**Crystals of space group P4/mmm, calculated bulk modulus, elastic constant C33 and transverse speed of sound**

The table lists the bulk modulus, elastic constant C33 and transverse speed of sound of 10 crystals of space group P4/mmm, as calculated with PET-OMat-S in UPET 0.3.1.

| crystal | bulk modulus (GPa) | C33 (GPa) | transverse speed of sound (km/s) |
|---|---|---|---|
| ZrTaSi2 | 134.65 | 333 | 2.66 |
| SrCoNO2 | 110.48 | 182 | 2.88 |
| SrCuO2 | 109.44 | 166 | 3.38 |
| InPd2Sb | 104.16 | 115 | 1.17 |
| TaNbC2 | 300.87 | 619 | 3.91 |
| TiAl2Pt | 130.87 | 153 | 2.56 |
| CaPbBi2 | 38.28 | 49 | 1.04 |
| CoNiSn2 | 104.77 | 124 | 0.93 |
| Ta2NbMo3 | 218.34 | 345 | 2.19 |
| Ti2CuMo | 138.66 | 206 | 2.31 |

- Crystals with a higher elastic constant C33 tend to have a higher bulk modulus as well.
- This does not hold for every pair. ZrTaSi2 has a higher elastic constant C33 than Ti2CuMo (333 GPa against 206 GPa), but a lower bulk modulus (134.65 GPa against 138.66 GPa).
- The 3 crystals that contain tantalum have a mean bulk modulus of 217.95 GPa, the others one of 105.24 GPa.
- The highest bulk modulus in the table is found for TaNbC2 (300.87 GPa), the lowest for CaPbBi2 (38.28 GPa).